# Density of states near the Fermi level and defect formation energy of point defects in crystals that contain oxygen

I ran PBEsol calculations in Quantum ESPRESSO for 14 point defects in crystals that contain oxygen. The table gives the resulting density of states near the Fermi level and defect formation energy for each of them.

```
crystal,crystal structure,defect,DOS within 0.4 eV of the Fermi level (states/eV per atom),defect formation energy (eV)
LiTi2O4,spinel,"O interstitial, cell of 29 atoms",0.23,-0.45
HfTiW2O8,Cmm2,"H interstitial, cell of 25 atoms",0.40,0.81
Zr4O,Pm-3m,"Zr vacancy (12-fold site), cell of 39 atoms",0.87,1.22
Ti2O,CdI2 type,"O interstitial, cell of 28 atoms",0.47,1.41
NaTi2O4,spinel,"Na vacancy, cell of 27 atoms",0.31,1.58
MnO2,P4_2/mnm,"Mn vacancy, cell of 23 atoms",0.48,2.00
RuO2,P4_2/mnm,"N interstitial, +1% biaxial strain in the (001) plane, cell of 25 atoms",0.59,3.48
Hf2CO,R-3m,"O vacancy, cell of 27 atoms",0.29,4.61
BaNb3O6,R3m,"O vacancy, cell of 29 atoms",0.45,5.25
Zr4Al2CO,P-3m1,"O vacancy, cell of 31 atoms",0.53,5.25
Sr2CaTa3O9,P4/mmm,"O vacancy (site 1 of 4), cell of 29 atoms",0.28,6.08
BaSrNb2O6,P4/mmm,"O vacancy (site 2 of 3), cell of 29 atoms",0.28,6.12
Zr4Pd2O,Fd-3m,"O vacancy, cell of 27 atoms",1.04,6.13
Ba2CuHgO4,P4/mmm,"Hg-on-Ba antisite, cell of 32 atoms",0.13,6.16
```

The defect formation energy and density of states near the Fermi level columns show no clear relation to each other. The 3 crystals that contain zirconium have a mean density of states near the Fermi level of 0.81 states/eV per atom. For the others the mean is 0.36 states/eV per atom.

The defects are neutral, and their energies are given for atoms exchanged with the pure elements.